# Hafnium-doped crystals compared by distance to the site's neighbours and substitution energy

Below are the distance to the site's neighbours and substitution energy of 10 hafnium-doped crystals. They come from PET-MAD-S 1.6 calculations in UPET.

```
crystal,crystal structure,defect,mean distance to neighbours (Å),substitution energy (eV)
ScAl,CsCl type,"Hf-doped, cell of 32 atoms",2.9031,0.47
Ti3VSi4,Pmmm,"Hf-doped, cell of 32 atoms",2.8255,0.42
KIn4,I4/mmm,"Hf-doped, cell of 25 atoms",3.8640,3.05
TiBe12,I4/mmm,"Hf-doped, cell of 52 atoms",2.7091,-0.14
InCuSe2,I-42d,"Hf-doped, cell of 32 atoms",2.5574,-0.75
TaNb2VN4,Pmm2,"Hf-doped, cell of 32 atoms",2.2173,-0.56
LaPd2Sb2,P4/nmm,"Hf-doped, cell of 30 atoms",3.6288,3.62
CaMg2,P6_3/mmc,"Hf-doped, cell of 36 atoms",3.5598,1.81
ZrN,rock salt,"Hf-doped, cell of 32 atoms",2.2609,0.07
K2NbSbO6,P4/mmm,"Hf-doped, cell of 40 atoms",2.0670,-0.52
```

In most cases, a larger distance to the site's neighbours goes with a higher substitution energy. Compare Hf-doped InCuSe2 with Hf-doped K2NbSbO6. The distance to the site's neighbours of Hf-doped InCuSe2 is larger, at 2.5574 Å against 2.0670 Å. But its substitution energy is lower, at -0.75 eV against -0.52 eV. Defect energies are for neutral defects, with atoms exchanged with the pure elements.